# A look at point defects in crystals that contain magnesium through their change in volume per atom and maximum gap near the Fermi level

The table below lists the change in volume per atom and maximum gap near the Fermi level of 12 point defects in crystals that contain magnesium, all calculated with r2SCAN in the unnamed plane-wave code.

```
crystal        crystal structure                      defect  change in volume (%)  max. gap near the Fermi level (eV)
MgTe                         R3m   S-doped, cell of 24 atoms                 -3.24                                2.85
Mg2ZnCdSe4                 I-42m   S-doped, cell of 32 atoms                 -0.89                                2.26
Mg3Zn2O5                  I4/mmm  Bi-doped, cell of 50 atoms                  5.08                                2.17
Mg2PN3                    Cmc2_1  Sb-doped, cell of 72 atoms                  2.12                                3.69
Mg2C                antifluorite                     2.5% Se                  1.96                                0.92
Mg2CdSe3                      Cc   P-doped, cell of 36 atoms                 -0.27                                1.65
MgGeO3                       R-3   S-doped, cell of 40 atoms                  3.90                                3.82
Mg2HfGeO6                     R3  Bi-doped, cell of 40 atoms                  1.12                                2.56
Mg2GaCuSe4                 I-42m   S-doped, cell of 40 atoms                 -0.75                                1.46
Mg2ZnCd2HgTe6                 C2                      25% In                  1.49                                1.06
MgCdSi2As4                   I-4  Te-doped, cell of 40 atoms                  2.03                                1.51
Mg2InAgS4                  I-42m                    12.5% Bi                  5.64                                0.26
```

The change in volume per atom does not appear to follow the maximum gap near the Fermi level in any clear way for this set of crystals. The largest change in volume per atom belongs to Mg2InAgS4 with 12.5% Bi (5.64 %), while S-doped MgTe has the smallest (-3.24 %). On average, the change in volume per atom is -0.64 % for the 3 crystals that contain selenium and 2.23 % for the remaining ones.